**Ionisation energy and electron affinity for films that contain scandium**

For 8 films that contain scandium, the table shows ionisation energy and electron affinity. These are results of PBEsol calculations run in Quantum ESPRESSO 7.5.

| crystal | crystal structure | film | ionisation energy (eV) | electron affinity (eV) |
|---|---|---|---|---|
| LiScTe2(11-20) | R3m | 6.9 Å | 5.2 | 4.173 |
| ScAuGe(11-20) | P6_3mc | 8.6 Å | 4.2 | 4.131 |
| ScInN2(11-20) | – | 8 Å, N at the surface | 4.0 | 3.948 |
| Sc2InN3(10-10) | P-3m1 | 8.4 Å | 3.7 | 3.467 |
| ScAuO2(10-10) | P6_3/mmc | 11.2 Å | 5.2 | 3.332 |
| Y2Sc3N5(010) | Immm | 7.0 Å | 3.4 | 3.255 |
| YSc2InN4(100) | I-4m2 | 9.2 Å | 3.8 | 2.757 |
| Sc2Al4Ga3N9(010) | – | 14 Å, Sc at the surface | 3.4 | 1.947 |

Crystals with a higher ionisation energy mostly have a larger electron affinity as well. One exception: ScAuO2(10-10) has a higher ionisation energy than ScInN2(11-20), 5.2 eV against 4.0 eV, but a smaller electron affinity, 3.332 eV against 3.948 eV.

Mean electron affinity: 3.075 eV for the 5 crystals that contain nitrogen, 3.879 eV for the rest. Of the crystals listed, LiScTe2(11-20) has the largest electron affinity (4.173 eV). The smallest belongs to Sc2Al4Ga3N9(010) (1.947 eV).